### Table of crystals that contain yttrium with band gap and volume per atom

The table lists 12 crystals that contain yttrium. For each crystal it gives the band gap and volume per atom. All values were calculated with HSE06 in the unnamed plane-wave code.

```
crystal           band gap (eV)  volume per atom (Å³)
Y3Si5N9O (Pbcm)           3.839                  11.8
Y2NiO4 (I4/mmm)           2.712                  11.9
Gd3YSc4O12 (Pm)           6.178                  12.4
YTaO4 (Cmc2_1)            5.197                  13.2
YInO3 (R3c)               4.257                  13.5
BaY2NiO5 (Immm)           2.999                  13.6
Y2O3 (R-3c)               6.097                  14.5
YCuSO (P4/nmm)            2.682                  15.3
Y2SeO2 (I4/mmm)           2.955                  17.6
YInCu2 (Heusler)          0.000                  18.3
YScAg2S4 (Cmm2)           1.968                  20.6
YScAsTe (Cm)              0.000                  24.7
```

The band gap mostly falls as the volume per atom grows. A few crystals may break this pattern. Y2O3 and Y2NiO4 go against this tendency. Y2O3 has the larger volume per atom, 14.5 Å³ against 11.9 Å³. Yet its band gap is larger, 6.097 eV against 2.712 eV. Split the table by whether the crystals contain oxygen. The 9 that do have a mean volume per atom of 13.8 Å³. The rest have 21.2 Å³.